For this report I calculated the densities of states near the Fermi level of 17 crystals that contain germanium, using r2SCAN in the unnamed code, and the results are gathered in the table below. Prior to the calculations reported here, each structure was relaxed with PBE. Unlike the other columns, the mean atomic mass comes straight from the formula rather than from the calculations.

| crystal | structure | mean atomic mass (u) | DOS within 0.2 eV of the Fermi level (states/eV per atom) |
|---|---|---|---|
| Ge3Sn | R3m | 84 | 0.049 |
| NiGe | Pnma | 66 | 0.304 |
| FeGe | P2_13 | 64 | 0.743 |
| WMoSi2Ge2 | Cmmm | 80 | 0.111 |
| Ta3SiGe5 | C2 | 104 | 0.363 |
| VSiGe | F222 | 51 | 0.554 |
| ZnGeSb2 | R3m | 95 | 0.198 |
| Ni3PtSi2Ge2 | Pm | 72 | 0.287 |
| Si2GeC | Pmn2_1 | 35 | 0.165 |
| Pt2SiGe | Pmc2_1 | 123 | 0.230 |
| ZrSi3Ge2C2 | Pm | 43 | 0.280 |
| Ni3PtGe4 | Pm | 83 | 0.331 |
| W2MoSi4Ge2 | Imm2 | 80 | 0.091 |
| Si3Ge5Sn2 | R3m | 68 | 0.036 |
| Ta2SiGe4Pb | P-42m | 111 | 0.637 |
| Pd2Pt2Si3Ge | Pm | 95 | 0.244 |
| Pd4Pt2Si2Ge | Amm2 | 105 | 0.204 |

The density of states near the Fermi level ranges from 0.036 states/eV per atom for Si3Ge5Sn2 up to 0.743 states/eV per atom for FeGe. No clear trend links the mean atomic mass to the density of states near the Fermi level in this set of results.